### Point defects in crystals that contain aluminium and their computed maximum gap near the Fermi level and change in volume per atom

The table below covers 11 point defects in crystals that contain aluminium. For each one it gives the maximum gap near the Fermi level and change in volume per atom as I computed them with LDA in GPAW.

```
crystal    crystal structure                                             defect  max. gap near the Fermi level (eV)  change in volume (%)
CsAlO2                 Fd-3m                          N-doped, cell of 32 atoms                               3.595                   0.9
Al3BN4                 P-43m                         Co-doped, cell of 32 atoms                               1.696                   3.4
ScAlN2                   R3m                         Si-doped, cell of 28 atoms                               1.135                   5.0
Al2CdS4               spinel                         Bi-doped, cell of 28 atoms                               0.916                   3.1
Al4AsP3                 Amm2                         Pb-doped, cell of 32 atoms                               0.866                   2.0
AlP                 wurtzite                                             25% Sn                               0.798                   7.6
AlIn2AsP2              I-4m2                         Ge-doped, cell of 30 atoms                               0.796                   0.1
AlSb                   I-4m2  6.25% Sn, −1.5% biaxial strain in the (001) plane                               0.670                   1.1
Al2BiSb                  R3m                         Te-doped, cell of 28 atoms                               0.488                   1.1
AlAs                wurtzite                                             25% Pb                               0.333                  10.1
Al4GaAs5                Imm2                                             20% Ge                               0.301                   0.9
```

The change in volume per atom ranges from 0.1 % for Ge-doped AlIn2AsP2 up to 10.1 % for AlAs with 25% Pb. In this set, the change in volume per atom and the maximum gap near the Fermi level don't seem to be connected in any obvious way.